Results for selenium vacancies: maximum shift of a host atom, outward shift of the neighbours and defect formation energy

For 7 selenium vacancies I calculated the maximum shift of a host atom, outward shift of the neighbours and defect formation energy with SevenNet-0, using SevenNet. The results are in the table.

| crystal | crystal structure | defect | max. shift of a host atom (Å) | mean outward shift of neighbours (Å) | defect formation energy (eV) |
|---|---|---|---|---|---|
| SrTiSeO2 | P4mm | Se vacancy, cell of 29 atoms | 0.212 | 0.212 | 2.27 |
| ZnSe | wurtzite | Se vacancy, cell of 35 atoms | 0.697 | −0.272 | 3.67 |
| In2Se3 | P6_1 | Se vacancy (site 3 of 3), cell of 29 atoms | 0.798 | −0.121 | 0.43 |
| Zn2SeS | R3m | Se vacancy, cell of 27 atoms | 0.589 | −0.302 | 3.47 |
| GeSeS | – | Se vacancy, sheet, cell of 35 atoms | 0.306 | 0.278 | −0.08 |
| MgZnSe2 | P3m1 | Se vacancy (next to 3 Mg and 1 Zn), cell of 35 atoms | 1.091 | −0.435 | 3.95 |
| NiSe | NiAs type | Se vacancy, cell of 31 atoms | 0.342 | 0.300 | 0.49 |

In terms of maximum shift of a host atom, the Se vacancy in MgZnSe2 was at the top with 1.091 Å and the Se vacancy in SrTiSeO2 at the bottom with 0.212 Å. The maximum shift of a host atom and the outward shift of the neighbours tended to move in opposite directions: where the maximum shift of a host atom was larger, the outward shift of the neighbours was mostly smaller. The Se vacancy in In2Se3 and the Se vacancy in Zn2SeS did not fit this. The maximum shift of a host atom of the Se vacancy in In2Se3 was larger (0.798 Å against 0.589 Å), but its outward shift of the neighbours was larger, −0.121 Å against −0.302 Å. I split the table into the 3 crystals that contain zinc and the remainder. The mean maximum shift of a host atom was 0.792 Å for the first group and 0.415 Å for the second. The defects were neutral, and their energies were for atoms exchanged with the pure elements.